Calculated values of band gap, volume per atom and effective hole mass for 10 crystals of space group R3 that contain nitrogen are collected in the table. All calculations used r2SCAN and were run in VASP.

| crystal | band gap (eV) | volume per atom (Å³) | hole mass (mₑ) |
|---|---|---|---|
| Hf3Si3N8 | 3.2 | 11.600 | 1.92 |
| In5BN6 | 0.4 | 13.446 | 0.75 |
| AlB5N6 | 5.8 | 6.604 | 0.74 |
| Al5BN6 | 5.1 | 9.566 | 0.71 |
| Ga5BN6 | 2.8 | 10.349 | 0.59 |
| ScAlGa3InN6 | 2.2 | 12.348 | 0.57 |
| AlGa5N6 | 2.7 | 11.256 | 0.50 |
| Ga5InN6 | 1.7 | 12.075 | 0.44 |
| ScIn5N6 | 0.9 | 15.444 | 0.38 |
| Ga2InN3 | 1.2 | 12.765 | 0.34 |

The band gap broadly decreases as the volume per atom increases across the table. Hf3Si3N8 is an exception: its volume per atom is larger than that of Ga5BN6 (11.600 Å³ against 10.349 Å³), yet its band gap is larger (3.2 eV against 2.8 eV).